All values of maximum atomic spin moment and gap between filled and empty levels in this table come from r2SCAN+rVV10 calculations performed with VASP on 9 point defects in crystals that contain oxygen. All crystal structures were relaxed beforehand with PBE.

| crystal | crystal structure | defect | max. spin moment of an atom (μB) | gap between filled and empty levels (eV) |
|---|---|---|---|---|
| Y2Hf2O7 | Fd-3m | Bi-doped, cell of 44 atoms | 0.16 | 0.5 |
| Al3GaO6 | R-3 | Ga vacancy, cell of 39 atoms | 0.31 | 0.0 |
| WO3 | P4/nmm | H interstitial, cell of 33 atoms | 0.38 | 0.6 |
| GeO2 | P4_2/mnm | P-doped, cell of 24 atoms | 0.43 | 0.4 |
| HfO2 | P2_1/c | 25% Nb | 0.82 | 0.5 |
| In2Si2O7 | C2/m | Si vacancy, cell of 32 atoms | 0.88 | 1.2 |
| TiO2 | Pnma | V-doped, cell of 24 atoms | 0.93 | 1.1 |
| K2TaNbO6 | Fm-3m | Ru-doped, cell of 40 atoms | 1.91 | 0.9 |
| ScFeO3 | R3c | Fe-on-Sc antisite, cell of 40 atoms | 4.04 | 1.7 |

- Of all entries, the Ga vacancy in Al3GaO6 has the smallest gap between filled and empty levels at 0.0 eV, whereas the Fe-on-Sc antisite in ScFeO3 reaches 1.7 eV, the largest gap between filled and empty levels listed.
- In most cases, a larger maximum atomic spin moment goes together with a larger gap between filled and empty levels.
- This does not hold for Ru-doped K2TaNbO6 compared with the Si vacancy in In2Si2O7. With a larger maximum atomic spin moment, 1.91 μB versus 0.88 μB, Ru-doped K2TaNbO6 nonetheless has a smaller gap between filled and empty levels, 0.9 eV versus 1.2 eV.